Summary of volume per atom, formation energy and density for crystals of space group P3m1

The table below lists the volume per atom, formation energy and density of 17 crystals of space group P3m1, calculated at the PW91 level with VASP.

| crystal | volume per atom (Å³) | formation energy (eV/atom) | density (g/cm³) |
|---|---|---|---|
| Si3Ge2C | 18.051 | 0.3437 | 3.70 |
| Cd2AsCl | 30.819 | −0.4069 | 4.52 |
| LiInTe2 | 33.935 | −0.5839 | 4.61 |
| Mg2Hg2SeS3 | 25.881 | −0.7814 | 5.01 |
| Cd3TeSeS | 30.593 | −0.5478 | 5.21 |
| Ge2Sn3C | 25.404 | 0.4790 | 5.59 |
| TaSi3C4 | 11.444 | −0.1432 | 5.68 |
| LaYO3 | 15.189 | −3.5615 | 6.03 |
| Ba3SrTaNbO9 | 16.044 | −3.0616 | 6.33 |
| TiMoC2 | 10.668 | −0.2245 | 6.53 |
| SiSnPbC | 22.816 | 0.6211 | 6.66 |
| ZrHfTiO6 | 10.502 | −3.2893 | 7.27 |
| ZrHfVO6 | 10.352 | −3.0196 | 7.43 |
| HfTiVN3 | 10.081 | −1.4962 | 8.77 |
| HfMoPC | 13.859 | −0.5078 | 9.51 |
| TaSnPbC | 22.349 | 0.7040 | 9.64 |
| TiNbW3N5 | 10.412 | −0.6536 | 12.16 |

A higher density tends to go with a smaller volume per atom, although not in every case. TaSnPbC and TiMoC2 are an exception: the density of TaSnPbC is higher (9.64 g/cm³ against 6.53 g/cm³), but its volume per atom of 22.349 Å³ is larger than that of TiMoC2 (10.668 Å³). The higher density of TaSnPbC follows from its heavier atoms. Its mean atomic mass is 129.72 u, against 41.96 u for TiMoC2, which outweighs its larger volume per atom. Cd3TeSeS and Si3Ge2C should be flagged as well. In spite of the higher density of Cd3TeSeS (5.21 g/cm³, compared with 3.70 g/cm³ for Si3Ge2C), the volume per atom of Cd3TeSeS is larger, at 30.593 Å³ against 18.051 Å³. Cd3TeSeS is the denser of the two despite its larger volume per atom, because its atoms are heavier on average: 95.98 u against 40.25 u for Si3Ge2C. A similar density does not guarantee a similar volume per atom. TiMoC2 (6.53 g/cm³) and SiSnPbC (6.66 g/cm³) have volumes per atom of 10.668 Å³ and 22.816 Å³ respectively. For the 4 entries that contain titanium, the mean volume per atom is 10.416 Å³. The remaining entries have a mean of 21.287 Å³. At the top of the range for volume per atom is LiInTe2, with 33.935 Å³. At the bottom is HfTiVN3, with 10.081 Å³.